For 11 crystals that contain oxygen, the elastic constant C12 and Poisson's ratio come from calculations with PET-OMAD-S in UPET 0.3.1. The table collects them.

| crystal | structure | C12 (GPa) | Poisson's ratio |
|---|---|---|---|
| BeO | rock salt | 174 | 0.230 |
| AlGaO3 | R3c | 162 | 0.269 |
| GaBO3 | R-3c | 156 | 0.275 |
| ZrSiO | P4/nmm | 133 | 0.241 |
| MgCdO2 | I-42d | 103 | 0.373 |
| InCuO2 | P6_3/mmc | 80 | 0.390 |
| MoO3 | ReO3 type | 45 | 0.274 |
| OsO3 | ReO3 type | 40 | 0.260 |
| Rb3TaO8 | I-42m | 33 | 0.349 |
| CsO2 | I4/mmm | 28 | 0.383 |
| SiO2 | P3_221 | 7 | 0.074 |

At the top of the range in elastic constant C12 is BeO, with 174 GPa. At the bottom is SiO2, with 7 GPa. Across these crystals, the Poisson's ratio says little about the elastic constant C12. AlGaO3 and MoO3 are close in Poisson's ratio, at 0.269 and 0.274. In elastic constant C12 they are far apart, at 162 GPa and 45 GPa.